Below are the effective electron mass, volume per atom and formation energy for 10 crystals of space group R3m. I computed every value with rev-vdW-DF2 in VASP.

| crystal | electron mass (mₑ) | volume per atom (Å³) | formation energy (eV/atom) |
|---|---|---|---|
| AgBiNCl | 0.4 | 19.533 | 0.079 |
| Sb2TeSe2 | 0.1 | 28.875 | -0.234 |
| Zn4SnTeSe4 | 0.1 | 25.902 | -0.387 |
| GaInAsCl | 0.5 | 29.020 | -0.395 |
| InBi3S6 | 0.2 | 25.169 | -0.511 |
| MoSe2 | 0.6 | 20.472 | -0.682 |
| Zn3PbO4 | 0.2 | 13.627 | -1.408 |
| MgSn3O4 | 1.1 | 17.447 | -1.585 |
| TaPb3PO8 | 0.7 | 15.045 | -2.051 |
| LiPO3 | 0.7 | 15.596 | -2.084 |

I split the table: the 4 crystals that contain oxygen average 0.7 mₑ in effective electron mass, the remaining ones 0.3 mₑ. As a rough rule, a higher formation energy comes with a smaller effective electron mass in these crystals. GaInAsCl and Zn3PbO4 do not fit the trend: formation energy -0.395 eV/atom against -1.408 eV/atom, yet effective electron mass 0.5 mₑ against 0.2 mₑ, so the effective electron mass of GaInAsCl is larger.